Calculated outward shift of the neighbours and defect formation energy of point defects in crystals that contain zirconium

The table below lists outward shift of the neighbours and defect formation energy for 12 point defects in crystals that contain zirconium, all calculated at the r2SCAN level with the unnamed plane-wave code.

| crystal | crystal structure | defect | mean outward shift of neighbours (Å) | defect formation energy (eV) |
|---|---|---|---|---|
| Zr4Hf | P-6m2 | Zr-on-Hf antisite, cell of 40 atoms | 0.0 | 0.007 |
| ZrHfC2 | R-3m | Zr-on-Hf antisite, +1% biaxial strain in the (0001) plane, cell of 32 atoms | 0.0 | 0.131 |
| Zr2HfSiO8 | Cmmm | Zr-on-Hf antisite, cell of 48 atoms | 0.0 | 0.204 |
| Zr2TiTe6 | – | Ti-on-Zr antisite, sheet, cell of 27 atoms | −0.1 | 0.755 |
| Zr2NbMoN4 | Pmm2 | Nb vacancy, cell of 31 atoms | 0.1 | 0.919 |
| ZrTi3Si8 | Amm2 | Si vacancy (next to 4 Si, 3 Ti and 1 Zr), cell of 35 atoms | 0.0 | 1.264 |
| Zr2PtIr3Si4 | P-4m2 | Zr-on-Ir antisite (4-fold site), cell of 40 atoms | 0.2 | 1.505 |
| Zr2Hf2N3 | R3m | Hf vacancy (3-fold site), −0.8% biaxial strain in the (0001) plane, cell of 27 atoms | 0.1 | 2.862 |
| ZrSeS | – | S vacancy, sheet, cell of 35 atoms | 0.4 | 3.343 |
| Zr2WSi2 | P4/mbm | Si vacancy, cell of 29 atoms | 0.0 | 3.618 |
| Zr2HfN3 | Cm | N vacancy (site 1 of 6), cell of 35 atoms | 0.0 | 3.689 |
| Zr3NbO8 | Pmm2 | O vacancy (site 3 of 6), cell of 23 atoms | −0.1 | 5.455 |

For defect formation energy, the range runs from 0.007 eV for the Zr-on-Hf antisite in Zr4Hf up to 5.455 eV for the O vacancy in Zr3NbO8. As far as this table goes, knowing the defect formation energy says little about the outward shift of the neighbours.

Here the defects carry no charge, and the energies assume exchange of atoms with the pure elements.